This table gives calculated density, formation energy and volume per atom for 7 crystals that contain yttrium. The method is PBEsol, and the calculations were done in VASP. The mean atomic mass is taken from the formula of each crystal. It is not a result of the calculations.

```
crystal,structure,mean atomic mass (u),density (g/cm³),formation energy (eV/atom),volume per atom (Å³)
YIn5N6,P-3m1,62,8.042,-0.2019,12.855
YNi3,Cu3Au type,66,8.058,-0.2218,13.652
Y2AlInN4,R3m,47,6.296,-1.1091,12.383
Y2O3,R-3c,45,5.254,-3.6505,14.273
Y3AlN4,P-43m,44,4.608,-1.4082,15.754
Y3Sc4AlN8,Pmmm,37,5.021,-1.7979,12.104
NaLi2Y3S6,C2/m,41,3.348,-1.8936,20.497
```

The formation energy ranges from -3.6505 eV/atom for Y2O3 to -0.2019 eV/atom for YIn5N6. There is a broad trend in the table. A higher density tends to go with a higher formation energy, though not in every case. Compare Y2O3 with Y3AlN4. With 5.254 g/cm³ against 4.608 g/cm³, Y2O3 has the higher density. Its formation energy, however, is lower, at -3.6505 eV/atom against -1.4082 eV/atom. Whether all of these crystals can be made is not answered by such calculations. Some exist only on paper.